## Calculated mean nearest-neighbour distance and density of crystals that contain caesium

Each row gives the mean nearest-neighbour distance and density of one of 8 crystals that contain caesium, as calculated with optB88-vdW in SIESTA.

```
crystal               structure  mean nearest-neighbour distance (Å)  density (g/cm³)
Cs3NbAl2C3                P-62m                                2.569              4.7
Cs2InAgBr6                Fm-3m                                2.988              4.6
Cs2AgAuBr3Cl3              Fmm2                                2.749              5.0
Cs2InAuBr6               P4/mmm                                2.955              5.2
Cs2AgBiBr6                Fm-3m                                3.067              4.8
CsHgBr3        cubic perovskite                                3.037              5.4
CsO2                     I4/mmm                                1.894              4.0
CsSbF6                      R-3                                2.098              4.3
```

Mean nearest-neighbour distance and density tend to rise together in this table. Cs2InAgBr6 goes against this: its mean nearest-neighbour distance is larger than that of Cs2AgAuBr3Cl3 (2.988 Å against 2.749 Å), yet its density is lower (4.6 g/cm³ against 5.0 g/cm³). Of all entries, Cs2AgBiBr6 has the largest mean nearest-neighbour distance, at 3.067 Å, and CsO2 the smallest, at 1.894 Å. Caution: not every crystal here is known to be makeable, and some exist only on paper.